Calculated values of elastic constant C12 and lattice parameter c are reported here for 13 crystals of the NiAs type. All calculations used PET-OMAD-S as implemented in UPET 0.3.1.

```json
[
  {"crystal": "NiAs", "C12 (GPa)": 126, "c (Å)": 4.96},
  {"crystal": "VN", "C12 (GPa)": 151, "c (Å)": 5.26},
  {"crystal": "PtSn", "C12 (GPa)": 118, "c (Å)": 5.44},
  {"crystal": "RhTe", "C12 (GPa)": 115, "c (Å)": 5.60},
  {"crystal": "PdTe", "C12 (GPa)": 103, "c (Å)": 5.60},
  {"crystal": "CdO", "C12 (GPa)": 105, "c (Å)": 5.73},
  {"crystal": "SrO", "C12 (GPa)": 69, "c (Å)": 6.16},
  {"crystal": "ScS", "C12 (GPa)": 49, "c (Å)": 6.34},
  {"crystal": "VAs", "C12 (GPa)": 75, "c (Å)": 6.52},
  {"crystal": "ScSe", "C12 (GPa)": 44, "c (Å)": 6.59},
  {"crystal": "NbAs", "C12 (GPa)": 90, "c (Å)": 6.91},
  {"crystal": "ScTe", "C12 (GPa)": 36, "c (Å)": 6.95},
  {"crystal": "AlAg", "C12 (GPa)": 112, "c (Å)": 8.83}
]
```

- Of all entries, VN shows the highest elastic constant C12 (151 GPa) and ScTe the lowest (36 GPa).
- Lattice parameter c and elastic constant C12 tend to move in opposite directions here. Crystals with a larger lattice parameter c mostly show a lower elastic constant C12.
- AlAg and SrO do not follow this tendency. AlAg has the larger lattice parameter c (8.83 Å against 6.16 Å), but its elastic constant C12 is higher (112 GPa against 69 GPa).
- NbAs and ScTe have nearly the same lattice parameter c (6.91 Å and 6.95 Å) but clearly different elastic constants C12 (90 GPa and 36 GPa).